### Point defects in crystals that contain tin: maximum atomic spin moment and maximum gap near the Fermi level

Below are r2SCAN results for 8 point defects in crystals that contain tin. The calculations were run in VASP and give the maximum atomic spin moment and maximum gap near the Fermi level of each crystal.

| crystal | crystal structure | defect | max. spin moment of an atom (μB) | max. gap near the Fermi level (eV) |
|---|---|---|---|---|
| Mg2SiSnO6 | R3 | In-doped, cell of 40 atoms | 0.07 | 3.909 |
| HfSn3O8 | C222 | Sn vacancy (site 1 of 2), cell of 35 atoms | 0.70 | 2.072 |
| SnSiO4 | C222_1 | Bi-doped, cell of 24 atoms | 0.27 | 2.028 |
| Ge2SnO6 | C2/c | Ga-doped, cell of 36 atoms | 0.25 | 3.152 |
| Si3SnO8 | C2/m | Si vacancy (site 2 of 2), cell of 47 atoms | 0.62 | 3.768 |
| CaSnO3 | R-3 | 25% Ga | 0.16 | 3.836 |
| SnPb3O6 | R-3 | 8.33% In | 0.04 | 1.312 |
| SiGeSnN4 | Imma | Sn vacancy, cell of 27 atoms | 0.37 | 0.404 |

No clear trend links the maximum atomic spin moment to the maximum gap near the Fermi level here. The maximum atomic spin moment of the Sn vacancy in HfSn3O8 is the largest in this set, at 0.70 μB. At the other end, SnPb3O6 with 8.33% In has a maximum atomic spin moment of 0.04 μB.